### Work function and net spin moment per atom in a set of films that contain aluminium

The table below lists the work function and net spin moment per atom of 9 films that contain aluminium, as calculated with PBE in Quantum ESPRESSO.

| crystal | crystal structure | film | work function (eV) | net moment per atom (μB) |
|---|---|---|---|---|
| Zr2Al3Co3(100) | – | 8 Å, Co at the surface | 3.94 | 0.05 |
| AlCo(10-10) | R-3m | 6.3 Å | 4.28 | 0.41 |
| Al4CuRu(100) | – | 13 Å, Ru at the surface | 4.45 | 0.07 |
| Mn3Cr2Al5Ge5(100) | – | 10 Å, Cr at the surface | 4.45 | 0.77 |
| Mn3Al5Fe2Ge5(100) | – | 10 Å, Fe at the surface | 4.52 | 0.70 |
| MnAlGe(100) | P4/nmm | 7.8 Å | 4.61 | 0.86 |
| MnAlAu2(110) | Heusler | 9.0 Å | 4.62 | 1.04 |
| AlFe3(110) | Fm-3m | 4.1 Å | 4.69 | 1.78 |
| AlFe2Co3(110) | P4/mmm | 4.0 Å | 4.75 | 1.62 |

On the whole, the crystals with the larger work function are also those with the larger net spin moment per atom. An exception is Al4CuRu(100). Its work function of 4.45 eV exceeds the 4.28 eV of AlCo(10-10), but its net spin moment per atom, 0.07 μB, is smaller than that of AlCo(10-10), 0.41 μB. The work function ranges from 3.94 eV for Zr2Al3Co3(100) to 4.75 eV for AlFe2Co3(110). Of the crystals in the table, 3 contain iron. Their mean work function is 4.65 eV, and that of the others 4.39 eV.